A comparison of electron affinity and band gap across films that contain aluminium

Calculations with PBE+D3(BJ), performed in CP2K, provide the electron affinity and band gap of the 18 films that contain aluminium gathered in the following table. Before these calculations, the crystal structures had been relaxed with PBEsol.

```
crystal             crystal structure    film  electron affinity (eV)  band gap (eV)
AlInTe3(0001)                     R-3  19.5 Å                    5.08            0.2
AlGa2As3(010)                    Imm2   6.0 Å                    4.93            0.2
Al4SbAsP2(11-20)                  R3m  10.0 Å                    4.61            0.4
AlGa4P5(100)                    I-4m2   5.8 Å                    5.05            0.4
NaAlSi(100)                    P4/nmm   4.1 Å                    2.98            0.4
AlGa2P3(100)                    I-4m2   5.8 Å                    5.11            0.4
AlCuSe2(110)                    I-42d   5.9 Å                    4.85            0.7
AlInB2Sb4(010)                     Cm   4.0 Å                    4.05            1.0
Al2Ga2InSb5(11-20)                R3m   4.4 Å                    3.74            1.2
AlGaB2N4(010)                      Cm   4.2 Å                    3.93            1.5
Al3P2N(11-20)                    P3m1   7.2 Å                    4.10            1.6
AlGaInAs3(11-20)                 P3m1   4.1 Å                    3.48            1.7
AlBN2(11-20)                     P3m1   4.3 Å                    3.08            1.8
AlGaO3(11-20)                     R3c   4.9 Å                    4.85            2.0
AlInP2(010)                        Cm   4.0 Å                    3.69            2.1
Al3AsP2(11-20)                   P3m1   3.9 Å                    3.75            2.2
AlBiO3(11-20)                     R-3  10.1 Å                    3.41            2.5
Al2O3(100)                       C2/m  17.2 Å                    2.57            4.5
```

- In most cases, a crystal with a larger band gap than another has a smaller electron affinity.
- Among the departures from this tendency is AlGaO3(11-20). Its band gap of 2.0 eV exceeds the 0.4 eV of NaAlSi(100), whereas its electron affinity (4.85 eV) is larger than the 2.98 eV found for NaAlSi(100).
- Averaged over the 3 crystals that contain oxygen, the band gap is 3.0 eV, while the remaining crystals average 1.1 eV.